Log entry: mean nearest-neighbour distance and density of elemental crystals

This entry collects mean nearest-neighbour distance and density of 11 elemental crystals. We calculated everything with PBE, using CP2K.

| crystal | structure | mean nearest-neighbour distance (Å) | density (g/cm³) |
|---|---|---|---|
| In | Pm-3m | 3.103 | 6.4 |
| Hf | bcc | 3.073 | 13.3 |
| Nb | fcc | 2.992 | 8.1 |
| Sn | Ia-3 | 2.888 | 5.8 |
| Mo | fcc | 2.828 | 10.0 |
| Al | bcc | 2.796 | 2.7 |
| Ta | I4/mmm | 2.793 | 16.2 |
| Ir | bcc | 2.692 | 21.3 |
| Al | Ia-3d | 2.560 | 1.9 |
| Cr | fcc | 2.557 | 7.3 |
| Fe | bcc | 2.458 | 8.1 |

Of all crystals in the table, Ir has the highest density (21.3 g/cm³) and Al (Ia-3d) the lowest density (1.9 g/cm³). There is no obvious pattern linking mean nearest-neighbour distance to density among these crystals.